# Calculated change in volume per atom and distance to the site's neighbours of point defects in crystals that contain iron

You'll find 12 point defects in crystals that contain iron listed below together with their change in volume per atom and distance to the site's neighbours, each calculated with PET-OMat-S using UPET 0.3.1.

```
crystal     crystal structure                      defect  change in volume (%)  mean distance to neighbours (Å)
FeNiB2                 Pmc2_1                       25% S                23.940                             1.99
FeCo2                   P-3m1                      25% Pt                 3.905                             2.57
Fe9Co7                  Pm-3m                    11.1% Ru                 2.391                             2.52
Fe                        bcc                    3.12% Pd                 2.160                             2.53
VFeCoGe                 F-43m  Ta-doped, cell of 32 atoms                 1.500                             2.54
FeSi                CsCl type  Ge-doped, cell of 32 atoms                 0.944                             2.42
MnFeCo3Ni3              P-4m2                    16.7% Cu                 0.701                             2.50
FePt3                  P4/mmm  Ag-doped, cell of 32 atoms                 0.345                             2.79
FeCo2Si               Heusler  Zn-doped, cell of 32 atoms                 0.143                             2.47
MnIn2FeO6               P-6m2  Sn-doped, cell of 30 atoms                -0.393                             2.14
FePd3              Cu3Au type                      25% Ni                -0.748                             2.74
FeCoNi                   P3m1  Zn-doped, cell of 27 atoms                -2.058                             2.51
```

Comparing change in volume per atom with distance to the site's neighbours across these crystals, I find no recognisable pattern. Averaged over the 3 crystals that contain nickel, the change in volume per atom is 7.528 %. For the others it is 1.139 %.